# Values of shear modulus, effective hole mass and elastic constant C11 in crystals that contain gallium

The table below lists the shear modulus, effective hole mass and elastic constant C11 of 8 crystals that contain gallium, all calculated with PBEsol in the unnamed code.

| crystal | shear modulus (GPa) | hole mass (mₑ) | C11 (GPa) |
|---|---|---|---|
| KNaGa2Te4 (I422) | 13 | 0.501 | 34.60 |
| GaInCdTe4 (I-4) | 16 | 0.180 | 42.87 |
| RbGaSbH (P3m1) | 17 | 0.105 | 72.09 |
| Al2GaInSb4 (P-4m2) | 27 | 0.086 | 92.01 |
| Al2GaIn2P5 (R3m) | 40 | 0.244 | 137.31 |
| AlGaInP3 (P3m1) | 42 | 0.236 | 139.79 |
| Ga5InP6 (P3m1) | 47 | 0.304 | 147.77 |
| AlGa2N3 (I-4m2) | 109 | 0.479 | 374.61 |

Every crystal holds the same rank by shear modulus as by elastic constant C11. At the top end of the shear modulus values sits AlGa2N3 with 109 GPa. At the bottom end is KNaGa2Te4 with 13 GPa. Averaged over the 4 crystals that contain aluminium, the shear modulus is 54 GPa. For the remaining crystals it is 23 GPa.

These results say nothing about whether every crystal here can be made. Some are known only from calculations.